For this exercise, 6 crystals of space group Pm-3m were calculated with WC in SIESTA, and the table gives their elastic constant C11 and shear modulus.

| crystal | C11 (GPa) | shear modulus (GPa) |
|---|---|---|
| LaSc3B | 132 | 33.16 |
| Ge | 159 | 22.80 |
| Sn | 127 | 14.19 |
| Ti3NbN4 | 697 | 202.17 |
| Ca3SbN | 138 | 55.22 |
| Ca3AsN | 153 | 56.94 |

Crystals with a higher elastic constant C11 mostly have a higher shear modulus as well. A case that runs against it is Ge, whose elastic constant C11 of 159 GPa exceeds the 138 GPa of Ca3SbN, while its shear modulus of 22.80 GPa is lower than the value for Ca3SbN, 55.22 GPa. Averaged over the 3 crystals that contain nitrogen, the elastic constant C11 is 329 GPa, against 139 GPa for the remaining crystals.